## Computed band gaps of crystals that contain aluminium

Below you will find band gaps of 7 crystals that contain aluminium. The numbers come from SCAN calculations run in VASP. Structural relaxation was done separately and earlier, with PBEsol. The mean atomic mass column is worked out from the formula and is not an output of the calculations.

```
crystal           band gap (eV)  mean atomic mass (u)
AlIn2AsP2 (P3m1)           1.08                 65.58
AlCuO2 (R-3m)              2.25                 30.63
Al2GaN3 (I-4m2)            3.70                 27.62
AlInS3 (R32)               2.14                 47.60
LiTaAlP3 (Ama2)            0.00                 51.30
Ti4Al2CN (P-3m1)           0.00                 33.93
TiAl8Au3 (C222)            0.00                 71.22
```

Sorting by mean atomic mass mostly sorts by band gap in reverse: crystals with a higher mean atomic mass generally show a smaller band gap. AlIn2AsP2 and Ti4Al2CN are a case where it does not hold. AlIn2AsP2 has 65.58 u for mean atomic mass and Ti4Al2CN has 33.93 u, yet the band gap of AlIn2AsP2 is larger, at 1.08 eV against 0.00 eV.

One caveat: not all of these crystals are known to be makeable, and calculations of this kind do not settle that. Some are paper-only.